Table contents: formation energy and band gap of 17 crystals that contain indium, from r2SCAN calculations performed with GPAW. The mean atomic mass is not a calculated quantity. It follows directly from the chemical formula.

```
crystal,structure,formation energy (eV/atom),mean atomic mass (u),band gap (eV)
GaInBi2,R-3m,0.0837,151,0.00
Al2In4B2Sb3As5,P1,-0.0869,80,0.00
In2BiP,P-4m2,-0.1514,117,0.00
InTlAs2,P-4m2,-0.1797,117,0.00
Al2Ga5In3Sb10,Pm,-0.2364,98,0.32
AlGa2InSb4,Cm,-0.2457,96,0.58
Al4InSb5,Cm,-0.2710,83,1.38
LuInCo2,Pmma,-0.3112,102,0.00
GaIn3Te3Se,Cm,-0.3802,109,0.00
AlIn2As3,Pm,-0.4623,80,0.75
AlGaInAs3,Cm,-0.4893,73,1.05
LiIn2Rh,Heusler,-0.5051,85,0.00
YAlIn2N4,Pmm2,-0.6254,50,0.68
GaIn3S6,R3,-0.7334,61,0.90
NaInSe2,R-3m,-1.0096,74,1.49
CsInCl2,Cmcm,-1.5545,80,1.73
NaInW2O8,I-4,-2.2092,53,2.65
```

In most cases the mean atomic mass is lower where the band gap is larger. Compared with YAlIn2N4, CsInCl2 has a larger band gap (1.73 eV against 0.68 eV), while its mean atomic mass is higher (80 u against 50 u).